**Formation energy and mean nearest-neighbour distance of crystals of space group P-6m2 that contain lead**

For 15 crystals of space group P-6m2 that contain lead, the formation energy and mean nearest-neighbour distance were calculated with r2SCAN in the unnamed code, and the results are collected in the table. The mean atomic mass follows from the formula alone and does not come from the calculations.

| crystal | formation energy (eV/atom) | mean atomic mass (u) | mean nearest-neighbour distance (Å) |
|---|---|---|---|
| RbPb2AsBr2 | -1.01 | 122 | 3.200 |
| Pb6TeSe5 | -0.53 | 147 | 3.035 |
| CaLiPb | -0.60 | 85 | 3.006 |
| K2ZnPbAs2 | -0.30 | 83 | 2.988 |
| Pb4Se3S | -0.56 | 137 | 2.964 |
| Pb6SeS5 | -0.58 | 124 | 2.916 |
| Ti12TlSnPb2 | -0.15 | 82 | 2.914 |
| Ti6GaPb | -0.21 | 71 | 2.878 |
| GeSnPb2 | 0.20 | 151 | 2.781 |
| Ti2Pb2P3Cl3 | -0.74 | 71 | 2.631 |
| TiPbN2 | 0.05 | 71 | 2.207 |
| ZnIn2PbO6 | -1.36 | 60 | 2.067 |
| Sc2ZnPbO6 | -2.33 | 46 | 2.043 |
| ZnGa2PbO6 | -1.20 | 51 | 2.030 |
| ZnAl2PbO6 | -1.63 | 42 | 2.004 |

The mean atomic mass generally follows the mean nearest-neighbour distance. A larger mean nearest-neighbour distance usually comes with a higher mean atomic mass, though not in every case. CaLiPb and GeSnPb2 go against this tendency. The mean nearest-neighbour distance of CaLiPb is larger (3.006 Å against 2.781 Å), while its mean atomic mass is lower: 85 u against 151 u. The largest mean nearest-neighbour distance in the table belongs to RbPb2AsBr2 (3.200 Å), the smallest to ZnAl2PbO6 (2.004 Å).